## Calculated maximum zone-centre phonon frequency without LO shift, minimum direct gap and minimum optical phonon frequency for crystals of two elements

The table gives maximum zone-centre phonon frequency without LO shift, minimum direct gap and minimum optical phonon frequency for 6 crystals of two elements, calculated with revTPSS in VASP. The mean atomic mass is not a calculated result but follows from the formula.

\begin{tabular}{lrrrr}
\hline
crystal & mean atomic mass (u) & max. phonon at Γ, no LO shift (cm⁻¹) & minimum direct gap (eV) & min. optical phonon at Γ (cm⁻¹) \\
\hline
BaF2 (fluorite) & 58.44 & 243.4 & 7.2 & 183.8 \\
CdS (wurtzite) & 72.23 & 285.0 & 1.3 & 41.0 \\
WO3 (ReO3 type) & 57.96 & 574.2 & 1.5 & -278.8 \\
HfO2 (P4\_2/nmc) & 70.16 & 667.0 & 4.8 & 97.2 \\
AlN (wurtzite) & 20.49 & 716.0 & 4.1 & 234.6 \\
AlN (NiAs type) & 20.49 & 783.1 & 5.1 & 192.6 \\
\hline
\end{tabular}

A higher mean atomic mass tends to go with a lower maximum zone-centre phonon frequency without LO shift, with some exceptions. CdS and BaF2 go against this tendency. The mean atomic mass of CdS is 72.23 u and that of BaF2 is 58.44 u, but the maximum zone-centre phonon frequency without LO shift of CdS, 285.0 cm⁻¹, is higher than that of BaF2, 243.4 cm⁻¹. AlN (NiAs type) has the highest maximum zone-centre phonon frequency without LO shift in the table, 783.1 cm⁻¹. The lowest belongs to BaF2, with 243.4 cm⁻¹. As usual, negative values in the phonon table mark imaginary frequencies, so the structure is not stable in its present form.